The minimum direct gaps of 16 crystals that contain titanium were calculated with TPSS. The program was VASP 6.6.1. The results are in the table. The crystal structures were relaxed beforehand with PBEsol. The mean atomic mass was worked out from the formula. It is not a result of the calculations.

\begin{tabular}{lrrr}
\hline
crystal & structure & mean atomic mass (u) & minimum direct gap (eV) \\
\hline
Ti2SnO6 & C2 & 34.5 & 3.8 \\
HfTiO4 & Pnc2 & 48.4 & 3.3 \\
ZrTiO4 & Pmc2\_1 & 33.8 & 3.2 \\
Zr2HfTiO8 & C222 & 44.7 & 3.1 \\
Sr2ZrTiO6 & I4/m & 41.0 & 2.8 \\
Ba2HfTiO6 & Fm-3m & 59.7 & 2.5 \\
Ba2ZrTiO6 & Fm-3m & 51.0 & 2.5 \\
Sr2TiO4 & I4/mmm & 41.0 & 2.3 \\
BaSrTi2O6 & Cm & 41.7 & 2.2 \\
TiSnPb2O6 & P4/mmm & 67.7 & 1.9 \\
PbTiO3 & cubic perovskite & 60.6 & 1.6 \\
BaTi2SnO6 & Fm-3m & 44.8 & 1.6 \\
SrTi2SnO6 & Fm-3m & 39.8 & 1.5 \\
TiSiC2 & R3m & 25.0 & 1.4 \\
Ce2TiO6 & P-3m1 & 47.1 & 1.2 \\
HfTiS4 & Pc & 59.1 & 0.7 \\
\hline
\end{tabular}

Of all the crystals, Ti2SnO6 has the largest minimum direct gap. It is 3.8 eV. At the other end stands HfTiS4, with 0.7 eV. There is no clear connection between the minimum direct gap and the mean atomic mass in these data. Whether all of these crystals can be made is not shown by calculations of this kind. Some exist only on paper.